### Computed maximum shift of a host atom, defect formation energy and outward shift of the neighbours of selected bismuth vacancies

For 11 bismuth vacancies, the maximum shift of a host atom, defect formation energy and outward shift of the neighbours were calculated with PBEsol, using GPAW, and are listed in the table.

```
crystal,crystal structure,defect,max. shift of a host atom (Å),defect formation energy (eV),mean outward shift of neighbours (Å)
Al4Bi2O9,Pbam,"Bi vacancy, cell of 29 atoms",0.59,7.1,0.2
Bi2SeO2,I4/mmm,"Bi vacancy, cell of 24 atoms",0.15,4.4,0.2
Bi2Te3,–,"Bi vacancy, sheet, cell of 34 atoms",0.69,2.9,-0.4
MgCuBi,half-Heusler,"Bi vacancy, cell of 23 atoms",0.17,2.5,0.1
SrBi2Te4,–,"Bi vacancy, sheet, cell of 27 atoms",0.97,2.3,0.1
PbBi2Te4,–,"Bi vacancy, sheet, cell of 27 atoms",0.93,2.2,0.2
GeBi2Te4,–,"Bi vacancy (site 2 of 2), sheet, cell of 27 atoms",0.31,2.1,-0.2
BiSbTe2Se,–,"Bi vacancy, sheet, cell of 19 atoms",2.24,2.1,0.2
Na6TlBi,R-3m,"Bi vacancy, cell of 31 atoms",0.26,1.8,0.0
AgBiSe2,R-3m,"Bi vacancy, cell of 27 atoms",0.26,1.5,0.2
Li3Bi,P6_3/mmc,"Bi vacancy, cell of 23 atoms",0.46,0.7,0.1
```

At 7.1 eV, the defect formation energy of the Bi vacancy in Al4Bi2O9 is the highest in the set. At the other end is the Bi vacancy in Li3Bi, with 0.7 eV. There is no clear connection between the defect formation energy and the outward shift of the neighbours of these crystals.

Each defect is neutral, and its energy is computed for atoms exchanged with the pure elements.